# Distance to the site's neighbours and change in volume per atom of point defects in crystals that contain nitrogen

The table lists the distance to the site's neighbours and change in volume per atom of 17 point defects in crystals that contain nitrogen, calculated with PBEsol in VASP.

| crystal | crystal structure | defect | mean distance to neighbours (Å) | change in volume (%) |
|---|---|---|---|---|
| WN | WC type | 25% Mo | 2.1914 | −0.378 |
| TiN | rock salt | 6.25% Zr | 2.1732 | 1.893 |
| TaWMoN3 | P3m1 | Cl-doped, cell of 24 atoms | 2.4120 | 5.031 |
| ScAlInN3 | P3m1 | 16.7% O | 2.4639 | 3.561 |
| Zr5TiN6 | P-6m2 | 5% Nb | 2.2244 | −0.570 |
| Mg2SiSnN4 | I-4 | 25% In, +3% biaxial strain in the (001) plane | 2.2574 | 4.179 |
| Sc3In2N5 | R-3m | 16.7% Ti | 2.1842 | −1.918 |
| Al2PN | P3m1 | 25% Se | 2.4198 | 1.962 |
| Zr3CN | R3c | 12.5% S | 2.4549 | 1.710 |
| YSc2N3 | I4/mmm | Pb-doped, cell of 30 atoms | 2.4731 | 2.342 |
| Zr3CN2 | P-6m2 | B-doped, cell of 36 atoms | 2.3433 | 0.608 |
| GaIn2N3 | P6_3mc | 5.56% C | 2.0831 | 0.455 |
| TaVN2 | P-6 | 11.1% Sb | 2.3161 | 1.900 |
| ZrN | NiAs type | 25% P | 2.6131 | 12.011 |
| B3PN2 | P3m1 | Si-doped, cell of 24 atoms | 1.9152 | −0.392 |
| NaNO2 | Imm2 | Zr-doped, cell of 32 atoms | 2.2007 | −4.766 |
| GaIn3N4 | P3m1 | 6.25% C | 2.1481 | 0.344 |

A larger change in volume per atom is, for most entries, accompanied by a larger distance to the site's neighbours. One exception concerns Mg2SiSnN4 with 25% In and Zr3CN with 12.5% S. The change in volume per atom is larger for Mg2SiSnN4 with 25% In (4.179 %) than for Zr3CN with 12.5% S (1.710 %), whereas the distance to the site's neighbours is smaller for Mg2SiSnN4 with 25% In (2.2574 Å) than for Zr3CN with 12.5% S (2.4549 Å).